### Lattice parameter a, band gap and formation energy of crystals with the half-Heusler structure

The table lists lattice parameter a, band gap and formation energy for 13 crystals with the half-Heusler structure. All values were calculated with r2SCAN+rVV10 in VASP.

```
crystal  a (Å)  band gap (eV)  formation energy (eV/atom)
LiHgAs   6.290            0.0                      -0.374
InAuSn   6.601            0.0                      -0.199
ScPdSn   6.356            0.0                      -0.888
YPdSn    6.594            0.0                      -0.944
LaPdSn   6.834            0.0                      -0.867
CePdSn   6.659            0.2                      -0.834
LiCdAs   6.261            0.4                      -0.569
ThPdSn   6.760            0.4                      -0.963
NbFeP    5.519            0.7                      -0.645
NbFeSb   5.911            0.8                      -0.274
NbFeBi   6.031            0.8                       0.140
TaFeSb   5.906            1.1                      -0.201
LiMgAs   6.148            1.7                      -0.887
```

- The lattice parameter a is largest for LaPdSn and smallest for NbFeP, at 6.834 Å and 5.519 Å respectively.
- Crystals with a larger lattice parameter a mostly have a smaller band gap.
- The trend does not hold for ThPdSn and LiHgAs. Although the lattice parameter a of ThPdSn is larger (6.760 Å versus 6.290 Å), its band gap is larger (0.4 eV versus 0.0 eV).